The formation energy and lattice parameter a of 9 crystals of space group P-62m that contain zinc, calculated at the PBEsol level with VASP, are listed in the table. Mean atomic masses were obtained from the formulae rather than from the calculations.

```
crystal,formation energy (eV/atom),mean atomic mass (u),a (Å)
La2Zn6Sn3,-0.3784,93,7.9361
La2Zn6Ge3,-0.4765,81,7.6053
HfZnGa,-0.3206,105,7.2964
LaZnNi,-0.3671,88,7.1102
YZnSi,-0.5808,61,6.9083
ZnNiAg,0.0969,77,6.1536
Mg10ZnPb,-0.0122,43,5.4965
Mg5Zn,0.0014,31,5.3731
Zn2SnF6,-2.1913,40,5.1268
```

Among the crystals listed, La2Zn6Sn3 exhibits the largest lattice parameter a, at 7.9361 Å, while Zn2SnF6 exhibits the smallest, at 5.1268 Å. A larger lattice parameter a is generally accompanied by a higher mean atomic mass, although the trend is not strict.

One counterexample is found in La2Zn6Sn3, whose lattice parameter a is larger than that of HfZnGa (7.9361 Å against 7.2964 Å) while its mean atomic mass is lower (93 u against 105 u). The 3 crystals that contain lanthanum show a mean lattice parameter a of 7.5505 Å, compared with 6.0591 Å for the remaining ones.